The table below lists the effective electron mass, ionisation energy and effective hole mass of 7 sheets that contain bismuth, all calculated with rev-vdW-DF2 in VASP.

```
crystal             form  electron mass (mₑ)  ionisation energy (eV)  hole mass (mₑ)
BiSb3Te6        2 layers               0.084                   5.013             0.2
Bi2Te3          2 layers               0.080                   5.235             0.3
Bi2Sb2Te5S  single layer               0.103                   5.283             0.4
BiIO            2 layers               0.183                   6.451             0.5
BiSb5Te9    single layer               0.095                   5.226             0.5
AgBiP2Se6       2 layers               0.188                   5.658             1.2
PbBi2Se4        2 layers               0.109                   5.755             1.3
```

BiIO has the highest ionisation energy here, 6.451 eV, while BiSb3Te6 has the lowest ionisation energy, 5.013 eV. On the whole, the ionisation energy goes up with the effective electron mass: where the effective electron mass is larger, the ionisation energy tends to be higher too.

BiSb3Te6 and Bi2Te3 go against this. Although BiSb3Te6 has the larger effective electron mass of the two, 0.084 mₑ against 0.080 mₑ, its ionisation energy is lower, 5.013 eV against 5.235 eV. The mean ionisation energy is 5.189 eV for the 4 crystals that contain tellurium and 5.955 eV for those that do not.